Calculated densities of states near the Fermi level: crystals that contain titanium

Calculations with r2SCAN in Quantum ESPRESSO 7.5 gave densities of states near the Fermi level for 15 crystals that contain titanium. The table collects the results. Relaxation of the structures was done separately, with PBE. No calculation enters the mean atomic mass. It is fixed by the composition.

| crystal | mean atomic mass (u) | DOS within 0.2 eV of the Fermi level (states/eV per atom) |
|---|---|---|
| ZrTiSi2 (P2_1/m) | 48.82 | 0.27 |
| TiWO4 (Cmmm) | 49.28 | 0.63 |
| Zr2HfTiSi4 (Pm) | 65.14 | 0.25 |
| Ba2TiRuO6 (Fm-3m) | 51.96 | 0.22 |
| TiPtSi2 (P4/mmm) | 74.78 | 0.56 |
| Sr2TiRuO6 (I4/m) | 42.02 | 0.60 |
| Ti3TaSi4 (Pmmm) | 54.61 | 0.56 |
| HfTi2NbN4 (P2/m) | 52.89 | 0.41 |
| Ti3CN2 (P-3m1) | 30.60 | 0.37 |
| Sr2TiTaO6 (P4/mmm) | 50.01 | 0.21 |
| HfTiNbN3 (P3m1) | 60.21 | 0.40 |
| Ti3NbSi4 (Pmmm) | 43.61 | 0.56 |
| TiTaRe2 (P2/m) | 150.31 | 0.48 |
| TiAlCoIr (Pmmm) | 81.50 | 0.44 |
| TiNbN2 (P-6m2) | 42.20 | 0.16 |

At 0.63 states/eV per atom, TiWO4 has the highest density of states near the Fermi level in the table. At the other end stands TiNbN2, with 0.16 states/eV per atom. Sorting the table by the mean atomic mass does not bring the densities of states near the Fermi level into any clear order. For Ba2TiRuO6 the mean atomic mass is 51.96 u, close to the 52.89 u of HfTi2NbN4. The density of states near the Fermi level of Ba2TiRuO6, 0.22 states/eV per atom, differs clearly from the 0.41 states/eV per atom of HfTi2NbN4.